**Computed density, density of states near the Fermi level, mean nearest-neighbour distance and Fermi velocity of crystals of space group R-3m**

Calculations with PBEsol in VASP 6.6.1 supply the density, density of states near the Fermi level, mean nearest-neighbour distance and Fermi velocity of 10 crystals of space group R-3m, and the table collects the results.

```
crystal,density (g/cm³),DOS within 0.2 eV of the Fermi level (states/eV per atom),mean nearest-neighbour distance (Å),mean Fermi velocity (×10⁵ m/s)
TaPd,14.90,0.829,2.83,5.02
Ta2SiC,12.08,0.643,2.31,5.26
Ru2N,11.08,1.008,2.12,4.61
TiTa,10.91,1.496,2.91,4.19
TiRu,8.51,0.795,2.60,5.25
LiBi,7.68,0.377,3.03,9.60
CeTi,7.57,2.535,3.03,2.41
LaNi2Si,6.98,0.712,2.49,4.23
CaHfAs2,6.95,0.160,2.76,6.40
ZrSnS2,5.29,0.562,2.73,5.49
```

Crystals with a higher density of states near the Fermi level tend to have a lower Fermi velocity, although this is a tendency rather than a strict rule. Compare TaPd with LaNi2Si: TaPd has the higher density of states near the Fermi level, 0.829 states/eV per atom against 0.712 states/eV per atom, while its Fermi velocity of 5.02 ×10⁵ m/s is higher than the 4.23 ×10⁵ m/s of LaNi2Si. Among the crystals in the table, 3 contain titanium. Their mean Fermi velocity is 3.95 ×10⁵ m/s, whereas the mean for the others is 5.80 ×10⁵ m/s. Of all the crystals in the table, LiBi has the highest Fermi velocity, at 9.60 ×10⁵ m/s, whereas CeTi has the lowest Fermi velocity, at 2.41 ×10⁵ m/s.